Here we look at 9 films with (11-20) faces. For each one, the band gap and electron affinity were computed with PBEsol, using SIESTA, and the results are collected in the table.

| crystal | crystal structure | film | band gap (eV) | electron affinity (eV) |
|---|---|---|---|---|
| AlGaAsN(11-20) | P3m1 | 7.1 Å | 0.57 | 4.3 |
| ZnCdO2(11-20) | R3m | 10.1 Å | 0.78 | 4.8 |
| GaAs(11-20) | wurtzite | 6.0 Å | 0.86 | 4.4 |
| CaZn2SbAs(11-20) | P3m1 | 8.5 Å | 0.90 | 3.1 |
| CaZn2Sb2(11-20) | P-3m1 | 4.4 Å | 1.47 | 3.1 |
| GeSn(11-20) | P3m1 | 4.3 Å, H-capped | 1.62 | 3.2 |
| SiGe3(11-20) | P3m1 | 6.0 Å, H-capped | 2.03 | 2.9 |
| SiC(11-20) | wurtzite | 9.2 Å, H-capped | 2.70 | 2.4 |
| MgO(11-20) | wurtzite | 6.6 Å | 3.14 | 2.4 |

As a rough rule, crystals with a larger band gap tend to have a smaller electron affinity. GeSn(11-20) and CaZn2SbAs(11-20) run against this tendency. GeSn(11-20) has the larger band gap of the two (1.62 eV and 0.90 eV), while its electron affinity is larger (3.2 eV and 3.1 eV). Group the crystals by whether they contain arsenic. The 3 that do have a mean electron affinity of 3.9 eV, the others one of 3.1 eV.